## Notes on crystals of space group P3m1: density, mean nearest-neighbour distance and minimum optical phonon frequency

Calculations with PBE in GPAW give the density, mean nearest-neighbour distance and minimum optical phonon frequency of 8 crystals of space group P3m1. The table collects the results.

| crystal | density (g/cm³) | mean nearest-neighbour distance (Å) | min. optical phonon at Γ (cm⁻¹) |
|---|---|---|---|
| CuSbTeSe | 6.3 | 2.65 | 13 |
| SiGe3 | 4.4 | 2.45 | 61 |
| ZnSnAs2 | 5.3 | 2.54 | 41 |
| Li3LaSeC | 4.3 | 2.39 | 86 |
| ZnSiN2 | 4.7 | 1.79 | 164 |
| ZnSnN2 | 6.3 | 2.06 | 92 |
| SiGe5 | 4.6 | 2.46 | 57 |
| ZnGeN2 | 5.8 | 1.90 | 118 |

The minimum optical phonon frequency spans a range from 13 cm⁻¹ for CuSbTeSe to 164 cm⁻¹ for ZnSiN2. Without exception, the order by mean nearest-neighbour distance is the order by minimum optical phonon frequency turned around.